We calculate the lattice parameter a and density of states near the Fermi level of 12 crystals of space group F-43m that contain tungsten with r2SCAN, running VASP 6.6.1, and collect the results in this table. Unlike the other columns, the mean atomic mass follows from the formula rather than from the calculations.

| crystal | mean atomic mass (u) | a (Å) | DOS within 0.2 eV of the Fermi level (states/eV per atom) |
|---|---|---|---|
| TaRuWMo | 140.5 | 6.3034 | 0.7 |
| KNbCdWO6 | 52.4 | 7.9317 | 0.3 |
| HfTiW4 | 160.3 | 7.4890 | 0.4 |
| KMgNbWO6 | 43.6 | 7.9060 | 0.3 |
| SrNbTlWO6 | 66.5 | 8.0360 | 0.2 |
| KSrNbWO6 | 49.9 | 7.9773 | 0.2 |
| KCaNbWO6 | 45.2 | 7.9364 | 0.2 |
| CsSrNbWO6 | 59.3 | 8.1059 | 0.2 |
| TaW2Mo | 161.1 | 6.3883 | 0.4 |
| TaNbW2 | 160.4 | 6.4528 | 0.7 |
| KNbZnWO6 | 47.7 | 7.8959 | 0.3 |
| TaNbRuW | 139.7 | 6.3705 | 0.5 |

- Crystals with a higher density of states near the Fermi level mostly have a smaller lattice parameter a.
- Compare TaNbW2 with TaNbRuW: TaNbW2 has a higher density of states near the Fermi level (0.7 states/eV per atom against 0.5 states/eV per atom), and still its lattice parameter a is larger (6.4528 Å against 6.3705 Å).
- The 4 crystals that contain tantalum have a mean lattice parameter a of 6.3788 Å. The others average 7.9098 Å.

Whether all of these crystals can be made lies outside what these calculations show. Some are known only on paper.